Calculations with PET-OMAD-S in UPET gave the mean nearest-neighbour distance and surface energy of the 7 films with (0001) faces that contain germanium listed here.

| crystal | crystal structure | film | mean nearest-neighbour distance (Å) | surface energy (J/m²) |
|---|---|---|---|---|
| GeSb2Te2Se2(0001) | R-3m | 13.0 Å | 2.871 | 0.28 |
| Ge(0001) | P6_3/mmc | 5.0 Å | 2.817 | 0.32 |
| NbGe2(0001) | P6_222 | 6.8 Å | 2.643 | 1.70 |
| GeO2(0001) | P3_121 | 5.6 Å | 1.701 | 1.71 |
| TaGe2(0001) | P6_222 | 4.5 Å | 2.601 | 1.71 |
| TaSiGe(0001) | P3_212 | 8.9 Å | 2.591 | 1.98 |
| Ge3N4(0001) | P6_3/m | 6.2 Å | 1.779 | 2.03 |

Crystals with a larger mean nearest-neighbour distance tended to have a lower surface energy. Not every crystal followed this tendency. TaSiGe(0001), with a mean nearest-neighbour distance of 2.591 Å, had a larger mean nearest-neighbour distance than GeO2(0001) (1.701 Å), yet its surface energy of 1.98 J/m² was higher than the 1.71 J/m² of GeO2(0001). The highest surface energy was calculated for Ge3N4(0001), at 2.03 J/m², and the lowest surface energy for GeSb2Te2Se2(0001), at 0.28 J/m².